# Results for point defects in crystals that contain aluminium: maximum gap near the Fermi level and defect formation energy

Here I collect 12 point defects in crystals that contain aluminium together with their maximum gap near the Fermi level and defect formation energy. All values come from my own PBEsol calculations in CP2K.

```
crystal     crystal structure                                                               defect  max. gap near the Fermi level (eV)  defect formation energy (eV)
AlGa2N3                 I-4m2                                         Ga vacancy, cell of 29 atoms                                 1.8                         7.409
AlGaS3                   C2/m                                    Li interstitial, cell of 31 atoms                                 0.8                        −1.037
LaAlO3                   Cmcm                           Al vacancy (site 2 of 2), cell of 29 atoms                                 3.9                        11.764
Al2AsP                    R3m                  Al vacancy (next to 3 As and 1 P), cell of 27 atoms                                 1.0                         3.926
Mg2Al3InO8               R-3m                                  In-on-Al antisite, cell of 28 atoms                                 3.1                         4.889
AlInP2                  P-4m2  In vacancy, −1% biaxial strain in the (001) plane, cell of 31 atoms                                 1.2                         3.848
GaAl3N4                 P-43m                                          N vacancy, cell of 31 atoms                                 2.5                         5.326
AlCuO2               P6_3/mmc                                  Al-on-Cu antisite, cell of 32 atoms                                 0.6                        −0.675
Sr2AlSbO6               Fm-3m                                         Sr vacancy, cell of 39 atoms                                 2.2                         8.535
GaAlP2                  P-4m2                                   P-on-Al antisite, cell of 32 atoms                                 0.8                         3.035
LiAlO2               P4_12_12                                         Al vacancy, cell of 31 atoms                                 4.1                        12.903
NbAlPb2O6              P4/mmm                                         Pb vacancy, cell of 29 atoms                                 1.0                         4.341
```

If I compare two crystals from the table, the one with the larger maximum gap near the Fermi level more often than not has the higher defect formation energy. I would point to the In-on-Al antisite in Mg2Al3InO8 and the Ga vacancy in AlGa2N3 as a case that goes against this. Although the In-on-Al antisite in Mg2Al3InO8 has the larger maximum gap near the Fermi level (3.1 eV, compared with 1.8 eV), its defect formation energy (4.889 eV) is lower than that of the Ga vacancy in AlGa2N3 (7.409 eV). If we sort the table by maximum gap near the Fermi level, the Al-on-Cu antisite in AlCuO2 comes at one end with 0.6 eV and the Al vacancy in LiAlO2 at the other with 4.1 eV. If I average the maximum gap near the Fermi level over the 3 crystals that contain phosphorus, I get 1.0 eV. For the rest the mean is 2.2 eV.

The defect energies refer to neutral defects, with atoms taken from or given to the pure elements.